Listed in this table are 13 crystals of four elements, together with their density and band gap. All values were calculated with PBEsol using Quantum ESPRESSO 7.5.

| crystal | structure | density (g/cm³) | band gap (eV) |
|---|---|---|---|
| Hf2Nb2VC5 | R3m | 9.9 | 0.000 |
| SnPb4Se2S3 | I4mm | 7.6 | 0.000 |
| Cu2SnPbTe4 | I-4 | 6.3 | 0.000 |
| Zr2Ti5C3N4 | R3m | 5.9 | 0.000 |
| BaSrCd4Si4 | Cm | 5.8 | 0.000 |
| Ti2NbVSe8 | Pmmm | 5.6 | 0.000 |
| In5Sb2As2P | R3m | 5.5 | 0.000 |
| YSc2GaN4 | Pmm2 | 5.4 | 0.557 |
| AlGa4InSb6 | P3m1 | 5.4 | 0.000 |
| CuGePF | P4/mmm | 5.3 | 0.000 |
| Sr2ScNbO6 | Pmm2 | 5.1 | 1.434 |
| AlGa3AsP3 | Cm | 4.0 | 1.321 |
| Cs2LiBiCl6 | Fm-3m | 4.0 | 3.523 |

The band gap generally decreases as the density increases. Where the density is higher, the band gap is for the most part smaller. An exception is found in YSc2GaN4 and CuGePF. The density of YSc2GaN4 is higher (5.4 g/cm³ against 5.3 g/cm³), but its band gap, at 0.557 eV, is larger than that of CuGePF, at 0.000 eV. Averaged over the 3 crystals that contain niobium, the density amounts to 6.9 g/cm³. For the others, the average is 5.5 g/cm³.